**Density of states near the Fermi level and net spin moment per atom, computed for crystals that contain nickel**

Values of density of states near the Fermi level and net spin moment per atom for 8 crystals that contain nickel are given below. They were computed with the unnamed code using PBEsol.

| crystal | structure | DOS within 0.2 eV of the Fermi level (states/eV per atom) | net moment per atom (μB) |
|---|---|---|---|
| CaCoNiSn2 | I-4m2 | 0.67 | 0.190 |
| Fe5Ni2Pd2Pt | P4mm | 0.71 | 1.629 |
| Al3Co3Ni2 | P4mm | 0.96 | 0.421 |
| Fe2Co3Ni | Pmm2 | 1.05 | 1.738 |
| Co2Ni2Cu | R-3m | 1.09 | 0.883 |
| Co2Ni5Pt | P4/mmm | 1.44 | 0.897 |
| CoNiRu | P2_1/m | 1.44 | 0.468 |
| Ni5Pd | C2/m | 1.63 | 0.592 |

The highest density of states near the Fermi level in the table is that of Ni5Pd (1.63 states/eV per atom), the lowest that of CaCoNiSn2 (0.67 states/eV per atom). There is no evident relation between net spin moment per atom and density of states near the Fermi level among these crystals.